I have now computed effective electron mass and band gap for 10 crystals that contain caesium with rSCAN, running Quantum ESPRESSO 7.5, and the results are collected in the following table. The crystal structures used here had already been relaxed with PBEsol before I ran these calculations. The column of mean atomic mass is derived from the formula of each crystal rather than calculated.

| crystal | structure | electron mass (mₑ) | band gap (eV) | mean atomic mass (u) |
|---|---|---|---|---|
| CsRbF2 | P4/mmm | 0.435 | 6.866 | 64.1 |
| CsRbCl2 | P4/mmm | 0.392 | 5.657 | 72.3 |
| Cs3BrCl2 | P-6m2 | 0.406 | 4.976 | 91.6 |
| CsSrBr3 | Cm | 0.363 | 4.810 | 92.0 |
| Cs2KLiCl4 | P4mm | 0.552 | 4.385 | 56.7 |
| CsSrI3 | Cm | 0.350 | 4.312 | 120.2 |
| CsRbI2 | P4/mmm | 0.329 | 4.163 | 118.0 |
| Cs2LiAgCl4 | P4mm | 0.403 | 3.197 | 65.3 |
| Cs3TaNb2O9 | P4mm | 0.521 | 2.042 | 60.6 |
| Cs2AgAuCl6 | I4/mmm | 0.317 | 0.600 | 78.3 |

I find the largest effective electron mass for Cs2KLiCl4, at 0.552 mₑ, and the smallest effective electron mass for Cs2AgAuCl6, at 0.317 mₑ. Broadly, a crystal with a larger effective electron mass has a lower mean atomic mass in these results.

The trend fails for Cs3BrCl2 and CsRbCl2. Cs3BrCl2 leads in effective electron mass, 0.406 mₑ to 0.392 mₑ, and yet its mean atomic mass of 91.6 u is higher than the 72.3 u of CsRbCl2. Another exception comes from CsSrBr3 and Cs2AgAuCl6. Although CsSrBr3 has the larger effective electron mass of the two (0.363 mₑ versus 0.317 mₑ), its mean atomic mass (92.0 u) is higher than that of Cs2AgAuCl6 (78.3 u). The effective electron mass of Cs3BrCl2, 0.406 mₑ, is close to that of Cs2LiAgCl4, 0.403 mₑ. The mean atomic mass is not, since I get 91.6 u and 65.3 u.